## Calculated maximum shift of a host atom, defect formation energy and outward shift of the neighbours of point defects in crystals that contain germanium

We calculated the maximum shift of a host atom, defect formation energy and outward shift of the neighbours of 11 point defects in crystals that contain germanium with PET-OMAD-S, using UPET 0.3.1, and collected the results in the table below.

| crystal | crystal structure | defect | max. shift of a host atom (Å) | defect formation energy (eV) | mean outward shift of neighbours (Å) |
|---|---|---|---|---|---|
| WMo2Ge6 | C2/m | W-on-Ge antisite (next to 5 Ge, 3 Mo and 2 W), cell of 27 atoms | 0.072 | 2.2 | -0.015 |
| Si4GeC3 | P-43m | Ge-on-Si antisite, cell of 32 atoms | 0.074 | 0.9 | 0.070 |
| SrGe2 | CdI2 type | Sr vacancy, cell of 26 atoms | 0.082 | 0.7 | -0.013 |
| ScAgGe | P-62m | Ag-on-Ge antisite (next to 3 Ag and 6 Sc), cell of 27 atoms | 0.088 | 2.0 | 0.043 |
| Sc5Ta5Ge6 | Pm | Ta vacancy (site 1 of 4), cell of 31 atoms | 0.162 | 1.8 | -0.079 |
| Pt8Si5Ge3 | Cm | Ge-on-Pt antisite (site 5 of 6), cell of 32 atoms | 0.223 | 2.6 | 0.057 |
| Si3Ge3SnC | P3m1 | C-on-Si antisite (site 1 of 3), cell of 32 atoms | 0.300 | 1.9 | -0.272 |
| PdPtSiGe | Pmc2_1 | Pd vacancy, cell of 31 atoms | 0.313 | 2.0 | -0.079 |
| Si3Ge2C | Imm2 | C-on-Ge antisite, cell of 30 atoms | 0.378 | 0.8 | -0.339 |
| Si5Ge6C | P3m1 | Si vacancy (site 5 of 5), cell of 35 atoms | 0.474 | 2.9 | -0.432 |
| SiGe | P3m1 | Si vacancy (site 1 of 4), cell of 31 atoms | 0.611 | 2.5 | -0.295 |

By outward shift of the neighbours, the Ge-on-Si antisite in Si4GeC3 comes out on top with 0.070 Å and the Si vacancy in Si5Ge6C at the bottom with -0.432 Å. As a rule, a larger outward shift of the neighbours comes with a smaller maximum shift of a host atom here, with some exceptions. The Ge-on-Pt antisite in Pt8Si5Ge3 and the W-on-Ge antisite in WMo2Ge6 go against this. The Ge-on-Pt antisite in Pt8Si5Ge3 has the larger outward shift of the neighbours (0.057 Å against -0.015 Å), yet its maximum shift of a host atom is larger (0.223 Å against 0.072 Å). Crystals that contain carbon (4 of them) average -0.243 Å in outward shift of the neighbours, against -0.054 Å for the remainder.